Calculated work function and density of states near the Fermi level of films that contain nickel

The table below lists the work function and density of states near the Fermi level of 14 films that contain nickel, which I calculated with LDA in SIESTA. I took the geometries from a prior relaxation with PBE.

\begin{tabular}{lrrrr}
\hline
crystal & crystal structure & film & work function (eV) & DOS within 0.2 eV of the Fermi level (states/eV per atom) \\
\hline
NbAl2Ni(100) & I-4m2 & 5.7 Å & 4.08 & 0.774 \\
TiNiSi(100) & P4/nmm & 5.4 Å & 4.13 & 1.016 \\
Fe2CoNi(010) & Cm & 7.5 Å & 4.18 & 1.036 \\
TaAl2Ni(100) & I-4m2 & 5.7 Å & 4.22 & 0.742 \\
NiCu2(100) & C2/m & 15.2 Å & 4.37 & 0.868 \\
Cd2Ni3Sn2(110) & C2/m & 11.6 Å & 4.41 & 0.657 \\
MnFeNi2(110) & P4/mmm & 3.7 Å & 4.53 & 1.010 \\
FeNiPt(11-20) & P3m1 & 6.7 Å & 4.61 & 1.055 \\
AlNi(110) & CsCl type & 12.3 Å & 4.84 & 0.488 \\
NiPtSi2(010) & Pmc2\_1 & 11.7 Å & 4.86 & 0.514 \\
TaNi3(100) & Pmmn & 8.5 Å & 4.88 & 0.709 \\
NiCu2Ag(10-10) & P-3m1 & 4.6 Å & 5.18 & 0.705 \\
Ni3Pt(001) & C2/c & 7.3 Å & 5.24 & 1.804 \\
Ni2Au(100) & C2/m & 19.6 Å & 5.31 & 1.635 \\
\hline
\end{tabular}

Of the crystals in the table, Ni3Pt(001) has the highest density of states near the Fermi level (1.804 states/eV per atom) and AlNi(110) the lowest (0.488 states/eV per atom). The work function and the density of states near the Fermi level do not appear to be related in any clear way here. The mean density of states near the Fermi level is 0.668 states/eV per atom among the 3 crystals that contain aluminium and 1.001 states/eV per atom among the others.